Results for crystals of space group Pbam that contain tin: net spin moment per atom, lattice parameter a and formation energy

Listed here are net spin moment per atom, lattice parameter a and formation energy for 6 crystals of space group Pbam that contain tin. They were obtained from calculations with VASP at the PBE level.

| crystal | net moment per atom (μB) | a (Å) | formation energy (eV/atom) |
|---|---|---|---|
| La5Ni2Sn4 | 0.00 | 7.882 | -0.66 |
| FeRh4Ge2Sn | 0.33 | 5.704 | -0.26 |
| Co2Rh3Sn2P | 0.00 | 5.580 | -0.28 |
| V2Rh3Sn2As | 0.00 | 5.553 | -0.26 |
| Mn5Ge2Sn | 1.44 | 5.514 | 0.07 |
| Fe5Sn2As | 1.31 | 5.293 | 0.15 |

There is a tendency for the formation energy to be lower in crystals whose lattice parameter a is larger, with some exceptions. The tendency does not hold for FeRh4Ge2Sn compared with Co2Rh3Sn2P. With a larger lattice parameter a (5.704 Å, against 5.580 Å for Co2Rh3Sn2P), FeRh4Ge2Sn has a higher formation energy, -0.26 eV/atom against -0.28 eV/atom. With almost equal lattice parameters a, 5.580 Å for Co2Rh3Sn2P and 5.514 Å for Mn5Ge2Sn, the two crystals differ clearly in formation energy, at -0.28 eV/atom and 0.07 eV/atom.